Calculations with PBEsol in the unnamed code gave the change in volume per atom and distance to the site's neighbours of 8 palladium-doped crystals that contain sulfur, which are collected in this table.

```
crystal    crystal structure                      defect  change in volume (%)  mean distance to neighbours (Å)
KY2CuS4                 Cmcm  Pd-doped, cell of 32 atoms                   0.4                             2.41
SnS2                   Fd-3m  Pd-doped, cell of 24 atoms                  -2.0                             2.39
CdS              zinc blende  Pd-doped, cell of 32 atoms                  -1.2                             2.38
CuSbS2                  Pnma  Pd-doped, cell of 32 atoms                   0.7                             2.37
Cu2ZnSnS4              I-42m  Pd-doped, cell of 40 atoms                   0.6                             2.36
ZnS                   P6_3mc  Pd-doped, cell of 36 atoms                   0.2                             2.35
FeCu2SnS4               Fmm2  Pd-doped, cell of 32 atoms                   0.4                             2.35
PtS                 P4_2/mmc  Pd-doped, cell of 32 atoms                   0.0                             2.31
```

The changes in volume per atom did not follow the distances to the site's neighbours in any clear way.